For 10 crystals of space group P2_1/m, we report the density of states near the Fermi level, volume per atom and density as obtained from calculations with PBE, run in GPAW 26.7.0.

| crystal | DOS within 0.2 eV of the Fermi level (states/eV per atom) | volume per atom (Å³) | density (g/cm³) |
|---|---|---|---|
| Al3Ga | 0.394 | 17.02 | 3.676 |
| Mo2SbS2 | 0.346 | 19.27 | 6.511 |
| HfTiSi2 | 0.281 | 16.18 | 7.250 |
| Co2SiGe | 0.560 | 12.50 | 7.257 |
| NbMoTe3 | 0.553 | 23.96 | 7.923 |
| HfTiB2 | 0.509 | 11.94 | 8.622 |
| ZrHfNiP | 0.720 | 16.55 | 9.013 |
| CuAg2Sn | 0.264 | 17.87 | 9.247 |
| PdPtSi2 | 0.252 | 15.27 | 9.721 |
| NbW | 0.675 | 16.90 | 13.596 |

- The density is highest for NbW, with 13.596 g/cm³, and lowest for Al3Ga, with 3.676 g/cm³.
- No clear trend connects the volume per atom with the density here.
- The density of a crystal follows from two quantities, the mean atomic mass and the volume per atom, as their quotient. When mass is given in u and volume in Å³, a factor of 1.6605 converts the result to g/cm³.
- The volume per atom hardly separates Al3Ga (17.02 Å³) from NbW (16.90 Å³), while the density does: 3.676 g/cm³ against 13.596 g/cm³.